# Calculated net spin moment per atom, density of states near the Fermi level and degree of spin polarisation near the Fermi level of crystals that contain silicon

The table lists the net spin moment per atom, density of states near the Fermi level and degree of spin polarisation near the Fermi level of 6 crystals that contain silicon. All values come from calculations with PBE in CP2K 2026.2.

| crystal | net moment per atom (μB) | DOS within 0.2 eV of the Fermi level (states/eV per atom) | degree of spin polarisation (%) |
|---|---|---|---|
| CoNiRu2Si4 (Pm) | 0.04 | 0.287 | 12 |
| LaMnSi2 (Cmcm) | 0.49 | 0.355 | 17 |
| FeRu2Si (Heusler) | 0.99 | 0.566 | 68 |
| Co2Ni2SiGe (P-6m2) | 0.16 | 0.689 | 17 |
| Fe2SiGe (P2_1) | 0.52 | 0.778 | 77 |
| Ru2ReSi (Heusler) | 0.36 | 1.381 | 36 |

At 1.381 states/eV per atom, the density of states near the Fermi level of Ru2ReSi is the highest in the table. The lowest density of states near the Fermi level belongs to CoNiRu2Si4, with 0.287 states/eV per atom. In most pairs of crystals, the one with the higher degree of spin polarisation near the Fermi level also has the higher density of states near the Fermi level. FeRu2Si runs against this trend. Its degree of spin polarisation near the Fermi level is higher than that of Co2Ni2SiGe (68 % against 17 %), yet its density of states near the Fermi level is lower (0.566 states/eV per atom against 0.689 states/eV per atom).